### Calculated gap between filled and empty levels, maximum shift of a host atom, outward shift of the neighbours and defect formation energy of point defects in crystals that contain magnesium

Collected here are the gap between filled and empty levels, maximum shift of a host atom, outward shift of the neighbours and defect formation energy of 8 point defects in crystals that contain magnesium. None of the values is taken from experiment, since each was obtained in an r2SCAN calculation with the unnamed plane-wave code.

| crystal | crystal structure | defect | gap between filled and empty levels (eV) | max. shift of a host atom (Å) | mean outward shift of neighbours (Å) | defect formation energy (eV) |
|---|---|---|---|---|---|---|
| Mg2TeS | P3m1 | Te vacancy, cell of 35 atoms | 1.8 | 0.9 | -0.2 | 3.1 |
| MgSn2Pb2Se5 | Imm2 | Se-on-Pb antisite (site 2 of 2), cell of 30 atoms | 0.5 | 0.5 | 0.1 | 2.1 |
| MgS | P6_3mc | Mg vacancy (site 3 of 4), cell of 63 atoms | 0.4 | 0.3 | 0.2 | 3.0 |
| Mg2SnPbSe4 | Pmm2 | Se vacancy (site 3 of 4), cell of 31 atoms | 0.3 | 0.4 | -0.1 | 2.6 |
| MgCd5S6 | P3m1 | Cd vacancy (site 5 of 5), cell of 47 atoms | 0.0 | 0.2 | -0.1 | 4.8 |
| Ba3MgTaNbO9 | P3m1 | Ba vacancy (site 3 of 3), cell of 29 atoms | 0.0 | 0.1 | 0.0 | 9.8 |
| MgZn2O3 | P6_3mc | Mg vacancy, cell of 47 atoms | 0.0 | 0.2 | 0.2 | 8.8 |
| MgAg2GeTe4 | I-42m | Ge-on-Mg antisite, cell of 32 atoms | 0.0 | 0.0 | 0.0 | 2.6 |

The 3 crystals that contain sulfur have a mean gap between filled and empty levels of 0.7 eV, while the remaining crystals average 0.2 eV. The maximum shift of a host atom and the gap between filled and empty levels broadly rise together: crystals whose maximum shift of a host atom is larger usually also have a larger gap between filled and empty levels. Not all crystals follow the trend, as the Se vacancy in Mg2SnPbSe4 and the Mg vacancy in MgS show. The maximum shift of a host atom is larger for the Se vacancy in Mg2SnPbSe4 (0.4 Å versus 0.3 Å), but the gap between filled and empty levels of the Se vacancy in Mg2SnPbSe4, 0.3 eV, is smaller than that of the Mg vacancy in MgS, 0.4 eV.

Energies of the defects are given for neutral defects and for exchange of atoms with the pure elements.